# Crystals of space group Pa-3: calculated density, maximum zone-centre phonon frequency without LO shift and minimum optical phonon frequency

This entry collects density, maximum zone-centre phonon frequency without LO shift and minimum optical phonon frequency for 10 crystals of space group Pa-3. The values come from r2SCAN calculations carried out in the unnamed plane-wave code.

| crystal | density (g/cm³) | max. phonon at Γ, no LO shift (cm⁻¹) | min. optical phonon at Γ (cm⁻¹) |
|---|---|---|---|
| PdTe2 | 8.089 | 147.5 | 62 |
| AuSb2 | 9.568 | 161.1 | 47 |
| RuTe2 | 8.853 | 229.3 | 105 |
| PdSe2 | 7.240 | 230.4 | 72 |
| GaAs | 5.697 | 253.5 | 71 |
| RuS2 | 6.142 | 430.2 | 176 |
| InN | 7.380 | 567.0 | 74 |
| MgO2 | 3.310 | 909.0 | 227 |
| GeN2 | 6.529 | 983.7 | 227 |
| MgH2 | 1.594 | 1334.3 | 154 |

Of the crystals listed, AuSb2 has the highest density (9.568 g/cm³) and MgH2 the lowest (1.594 g/cm³). On the whole, the density tends to be lower where the maximum zone-centre phonon frequency without LO shift is higher. The tendency does not hold for InN and GaAs. Although InN has a higher maximum zone-centre phonon frequency without LO shift (567.0 cm⁻¹, against 253.5 cm⁻¹ for GaAs), its density of 7.380 g/cm³ is higher than the 5.697 g/cm³ of GaAs.